Here we look at 6 crystals that contain hydrogen. Their minimum direct gap, shear modulus and elastic constant C11 were calculated in CP2K with PBE, and the table below shows the results.

```json
[
  {"crystal": "YH3", "structure": "ReO3 type", "minimum direct gap (eV)": 2.651, "shear modulus (GPa)": 14.2, "C11 (GPa)": 112},
  {"crystal": "LiSrH3", "structure": "cubic perovskite", "minimum direct gap (eV)": 3.121, "shear modulus (GPa)": 47.0, "C11 (GPa)": 108},
  {"crystal": "BaLiH3", "structure": "cubic perovskite", "minimum direct gap (eV)": 2.646, "shear modulus (GPa)": 40.4, "C11 (GPa)": 89},
  {"crystal": "Li2PdH4", "structure": "I4/mmm", "minimum direct gap (eV)": 1.976, "shear modulus (GPa)": 12.5, "C11 (GPa)": 83},
  {"crystal": "MgTlH3", "structure": "cubic perovskite", "minimum direct gap (eV)": 3.248, "shear modulus (GPa)": 28.3, "C11 (GPa)": 64},
  {"crystal": "LiCuHBr", "structure": "R3m", "minimum direct gap (eV)": 2.090, "shear modulus (GPa)": 9.4, "C11 (GPa)": 45}
]
```

Of all the crystals here, MgTlH3 has the largest minimum direct gap (3.248 eV), while Li2PdH4 has the smallest (1.976 eV). As a rule, though not without exceptions, the crystals whose shear modulus is higher are also those whose minimum direct gap is larger. You can see an exception in LiSrH3 and MgTlH3: LiSrH3 has the higher shear modulus of the two, 47.0 GPa compared with 28.3 GPa, and still its minimum direct gap (3.121 eV) is smaller than that of MgTlH3 (3.248 eV).